## A table of point defects in crystals that contain gallium with their substitution energy and change in volume per atom

For 9 point defects in crystals that contain gallium, the table gives the substitution energy and change in volume per atom. These are calculated values, obtained with r2SCAN in the unnamed code.

```
crystal,crystal structure,defect,substitution energy (eV),change in volume (%)
Ga2InN3,P3m1,"Mg-doped, cell of 36 atoms",-0.53,-1.280
GaTe,rock salt,"Se-doped, cell of 32 atoms",-0.22,-1.147
La3Ga2In3Tl,P3,"Pb-doped, cell of 27 atoms",0.00,1.846
MnGaGe,P4/nmm,"Pb-doped, cell of 24 atoms",1.26,4.106
GaCuTe2,I-42d,"Mg-doped, +2% biaxial strain in the (001) plane, cell of 32 atoms",-0.42,2.047
GaInSb2,Cm,"Hg-doped, cell of 24 atoms",0.92,-0.581
GaP,zinc blende,"Re-doped, cell of 32 atoms",2.41,-0.205
GaInAsP,I2_12_12_1,"Si-doped, cell of 32 atoms",1.75,-0.174
ThGa2,P6/mmm,"Pb-doped, −0.75% biaxial strain in the (0001) plane, cell of 24 atoms",1.89,1.130
```

We find no clear connection between the substitution energy and the change in volume per atom of these crystals. The change in volume per atom ranges from -1.280 % for Mg-doped Ga2InN3 up to 4.106 % for Pb-doped MnGaGe. The energies below are for neutral defects, with atoms exchanged with the pure elements.